## Computed formation energy and volume per atom for crystals of four elements

We calculated the formation energy and volume per atom of 15 crystals of four elements with PBE in CP2K 2026.2. The results are collected in the table. Unlike the other columns, the mean atomic mass requires no calculation beyond the formula.

| crystal | structure | mean atomic mass (u) | formation energy (eV/atom) | volume per atom (Å³) |
|---|---|---|---|---|
| HfSi2GeO8 | P1 | 36.27 | -2.49 | 10.27 |
| Hf3Mo3C2N4 | P3m1 | 75.28 | -0.72 | 11.33 |
| ZrHf2Nb2N5 | Immm | 70.41 | -1.50 | 11.44 |
| SrPd2AsP | P4mm | 81.27 | -0.73 | 19.80 |
| TiSi2SnO8 | I-4m2 | 29.23 | -2.32 | 10.58 |
| TaWMo2As4 | P-6m2 | 107.05 | 0.46 | 21.02 |
| PdRu3SiGe3 | Pm | 81.95 | -0.31 | 15.16 |
| MgCdPb2O6 | R3 | 64.71 | -1.23 | 13.92 |
| Ni3PdPt2Si3 | Amm2 | 84.10 | -0.52 | 13.32 |
| Ca2WSeO8 | I-4 | 39.25 | -2.11 | 13.35 |
| Ba2ZnGeO5 | Pmm2 | 54.74 | -1.94 | 16.44 |
| AlGa3AsN3 | Cm | 44.14 | -0.36 | 14.13 |
| CoPdRuSi6 | Imm2 | 48.33 | -0.29 | 14.50 |
| Li2ZrMoO4 | P-6m2 | 33.13 | -2.11 | 10.28 |
| TiSi2Ge4Sn | P222_1 | 64.16 | 0.22 | 24.77 |

In general, the volume per atom is larger where the formation energy is higher. Ni3PdPt2Si3 and Ba2ZnGeO5 run against this tendency. The formation energy is -0.52 eV/atom for Ni3PdPt2Si3 and -1.94 eV/atom for Ba2ZnGeO5, but the volume per atom of Ni3PdPt2Si3, 13.32 Å³, is smaller than that of Ba2ZnGeO5, 16.44 Å³. Hf3Mo3C2N4 is also an exception: its formation energy is higher than that of Ca2WSeO8 (-0.72 eV/atom against -2.11 eV/atom), yet its volume per atom is smaller (11.33 Å³ against 13.35 Å³). Among these crystals, the volume per atom is largest for TiSi2Ge4Sn, at 24.77 Å³, and smallest for HfSi2GeO8, at 10.27 Å³. Crystals that contain hafnium, 3 in this table, reach a mean volume per atom of 11.01 Å³. The remaining crystals have a mean of 15.61 Å³. Hf3Mo3C2N4 and SrPd2AsP have almost the same formation energy (-0.72 eV/atom and -0.73 eV/atom) but clearly different volume per atom (11.33 Å³ and 19.80 Å³).